Calculated minimum direct gap and electron affinity of films that contain oxygen

Listed below are the minimum direct gap and electron affinity of 10 films that contain oxygen. The numbers come from calculations with r2SCAN as the method and GPAW 26.7.0 as the code.

| crystal | crystal structure | film | minimum direct gap (eV) | electron affinity (eV) |
|---|---|---|---|---|
| HfSiO4(110) | I4_1/amd | 9.3 Å | 5.1 | 3.1 |
| SrSO3(010) | P2_1/m | 7.9 Å | 4.6 | 1.4 |
| SiO2(0001) | P3_221 | 9.1 Å | 4.6 | 4.2 |
| SiGeO4(001) | P-42_1m | 5.6 Å | 4.0 | 4.7 |
| Si2N2O(010) | Cmc2_1 | 5.5 Å | 3.4 | 3.3 |
| NaHO(010) | P2_1/m | 8.4 Å | 3.3 | 1.2 |
| TaNbO5(010) | P2_1/m | 3.8 Å | 3.3 | 3.9 |
| HfTiO4(100) | Pmma | 5.8 Å | 3.0 | 4.1 |
| LuInO3(10-11) | R-3 | 9.2 Å | 2.3 | 3.1 |
| Ag4WO4(110) | I4/mmm | 9.9 Å | 1.2 | 3.8 |

The largest electron affinity in this set belongs to SiGeO4(001) (4.7 eV) and the smallest to NaHO(010) (1.2 eV). Sorting by electron affinity does not put the minimum direct gap values into any recognisable order.